Films that contain niobium: surface energy, density of states near the Fermi level and mean nearest-neighbour distance

Calculations with VASP 6.6.1 at the PBEsol level furnish the surface energy, density of states near the Fermi level and mean nearest-neighbour distance of the 11 films that contain niobium collected in the following table.

```
crystal,crystal structure,film,surface energy (J/m²),DOS within 0.2 eV of the Fermi level (states/eV per atom),mean nearest-neighbour distance (Å)
NbMnO4(100),I-4m2,5.8 Å,0.7,0.143,1.8547
Nb2VCN2(110),I4/mmm,4.3 Å,1.4,0.637,2.0981
NbO2(100),C2/m,12.2 Å,1.4,0.407,1.9128
Ti2NbN3(001),I4/mmm,6.4 Å,1.6,0.340,2.0754
HfNbC2(110),P4/mmm,9.1 Å,1.7,0.234,2.1869
NbNi3(100),Pmmn,6.3 Å,2.4,0.503,2.4803
Ta2NbRu3(110),P4/mmm,8.6 Å,2.5,0.620,2.6148
Nb3V(100),Pmma,8.0 Å,2.5,1.124,2.6058
NbAlRu2(110),P4/mmm,6.5 Å,2.6,0.784,2.5859
Ti2Ta2Nb2C3(001),C2/m,7.2 Å,2.7,0.835,2.1120
Ta2Nb2CN3(010),C2/m,7.5 Å,3.2,0.635,2.0888
```

At 1.124 states/eV per atom, the density of states near the Fermi level of Nb3V(100) is the highest in the table, whereas that of NbMnO4(100), at 0.143 states/eV per atom, is the lowest. On the whole, crystals with a higher density of states near the Fermi level also have a higher surface energy, though the tendency is not without exceptions. The tendency does not hold for Nb3V(100) and Ta2Nb2CN3(010). Although the density of states near the Fermi level of Nb3V(100) is higher (1.124 states/eV per atom as against 0.635 states/eV per atom), its surface energy of 2.5 J/m² is lower than the 3.2 J/m² of Ta2Nb2CN3(010). With densities of states near the Fermi level of 0.637 states/eV per atom and 0.635 states/eV per atom, Nb2VCN2(110) and Ta2Nb2CN3(010) are hardly distinguishable in this respect, yet the surface energy is 1.4 J/m² for the one and 3.2 J/m² for the other.